For each of 7 crystals of space group P6/mmm the table gives Drude plasma energy, density and product of resistivity and mean free path from LDA calculations run in VASP.

| crystal | Drude plasma energy (eV) | density (g/cm³) | resistivity × mean free path (×10⁻¹⁶ Ω m²) |
|---|---|---|---|
| TaC2 | 10.3 | 13.0 | 4.31 |
| TaP2 | 9.4 | 9.5 | 5.35 |
| TaB2 | 9.3 | 12.6 | 5.67 |
| MgB2 | 7.2 | 2.8 | 8.78 |
| VB2 | 6.2 | 5.3 | 6.99 |
| LaCu2 | 5.4 | 7.7 | 10.60 |
| Ti | 3.6 | 5.0 | 11.80 |

TaC2 has the highest density in the table (13.0 g/cm³), and MgB2 has the lowest density (2.8 g/cm³). Crystals with a higher density tend to have a smaller product of resistivity and mean free path. Not every pair fits. Although the density of TaB2 is higher than that of TaP2 (12.6 g/cm³, 9.5 g/cm³), its product of resistivity and mean free path, 5.67 ×10⁻¹⁶ Ω m², is larger than the 5.35 ×10⁻¹⁶ Ω m² of TaP2.

Compared with measurement, LDA volumes are usually a little too small and LDA densities a little too high.